# Table of maximum atomic spin moment and density of states near the Fermi level for a set of point defects in crystals that contain cobalt

Here are 6 point defects in crystals that contain cobalt with their maximum atomic spin moment and density of states near the Fermi level. Every value was computed with SOGGA, and the runs were done in VASP 6.6.1. The geometries used here come from an earlier relaxation with r2SCAN.

```
crystal    crystal structure                                             defect  max. spin moment of an atom (μB)  DOS within 0.4 eV of the Fermi level (states/eV per atom)
Co                       hcp                         Ga-doped, cell of 36 atoms                               1.6                                                        1.0
Mn2GaCo                F-43m                         Ge-doped, cell of 32 atoms                               3.1                                                        1.1
Fe3Co5Pd2               P3m1                                           16.7% Al                               2.7                                                        1.2
MnCo2Ge              Heusler                         Re-doped, cell of 32 atoms                               3.1                                                        0.5
In2CoAu2                P3m1                         Li-doped, cell of 30 atoms                               1.2                                                        0.8
Al5Co4Pt              P4/mmm  Co-on-Al antisite (site 3 of 3), cell of 40 atoms                               1.7                                                        0.5
```

In this table, the density of states near the Fermi level and the maximum atomic spin moment show no clear relation to each other.